Values of elastic constant C13, elastic constant C11, elastic constant C12 and Young's modulus in crystals of two elements

For 16 crystals of two elements I have put together the elastic constant C13, elastic constant C11, elastic constant C12 and Young's modulus below. None of these numbers are measured. They come from r2SCAN calculations run in the unnamed code.

```
crystal	C13 (GPa)	C11 (GPa)	C12 (GPa)	Young's modulus (GPa)
IrRu (P4/mmm)	234.5	720.87	127.85	592.64
Co4W (I4/m)	206.8	367.47	184.29	275.03
NbO2 (I4_1/a)	176.8	396.31	125.92	243.15
WSi2 (P6_422)	149.4	465.75	82.53	403.87
WGe2 (P6_222)	134.6	317.51	83.28	274.19
CO2 (I-42d)	132.5	335.58	-21.53	320.20
TiMo2 (I4/mmm)	120.2	410.16	96.04	237.89
Co7Ni2 (P-31m)	113.4	386.85	156.47	256.25
ZnO (wurtzite)	113.1	209.87	128.80	115.13
Ge3N4 (P6_3/m)	97.5	319.36	164.43	230.15
CO2 (P4_12_12)	70.0	373.72	28.62	332.82
AuPb (NiAs type)	54.8	80.21	62.11	45.54
La2Sb (I4/mmm)	34.5	87.96	33.10	80.75
SiSn7 (P3m1)	21.6	84.08	30.78	67.86
NaIn2 (P6_3/mmc)	17.4	73.90	22.60	41.76
NaHg2 (P6/mmm)	13.0	57.11	31.75	31.80
```

Of the crystals in the table, IrRu has the highest elastic constant C11 (720.87 GPa) and NaHg2 the lowest elastic constant C11 (57.11 GPa). The Young's modulus and the elastic constant C11 mostly move together in this table, with a higher Young's modulus usually meaning a higher elastic constant C11. Compare CO2 (I-42d) with TiMo2: the Young's modulus is 320.20 GPa for CO2 (I-42d) and 237.89 GPa for TiMo2, so CO2 (I-42d) has the higher Young's modulus. Even so, its elastic constant C11 of 335.58 GPa is lower than the 410.16 GPa of TiMo2.